**Volume per atom and density across a set of crystals of space group P-6m2**

For 10 crystals of space group P-6m2, we collect here the volume per atom and density as calculated with PET-MAD-S 1.6 using UPET 0.3.1. The mean atomic mass is not a calculated result but follows directly from the chemical formula.

```
crystal    volume per atom (Å³)  density (g/cm³)  mean atomic mass (u)
CaZnGeSb2                 28.80            4.862                    84
LiInPCl                   25.55            3.058                    47
LiMg7                     22.23            1.653                    22
Na2BrN                    21.24            2.734                    35
TaInS2                    20.89            7.151                    90
HfTa2SnS4                 20.14            8.114                    98
Zr4ZnGeC2                 16.72            6.543                    66
Ti2SeS                    16.00            5.365                    52
Ru9Mo                     13.72           12.168                   101
NbCrC2                     9.99            7.021                    42
```

The volume per atom and the density tend to run counter to each other, with a larger volume per atom generally accompanied by a lower density. Still, there are departures from the trend, such as TaInS2 and Ti2SeS. Here TaInS2 has the larger volume per atom, at 20.89 Å³ against 16.00 Å³, while its density is higher, at 7.151 g/cm³ against 5.365 g/cm³.

Although the atoms of TaInS2 take up more room than those of Ti2SeS, TaInS2 is denser. Its mean atomic mass of 90 u, compared with 52 u for Ti2SeS, explains this fully, because density is mean atomic mass over volume per atom. The largest volume per atom in the table belongs to CaZnGeSb2 (28.80 Å³), and the smallest to NbCrC2 (9.99 Å³).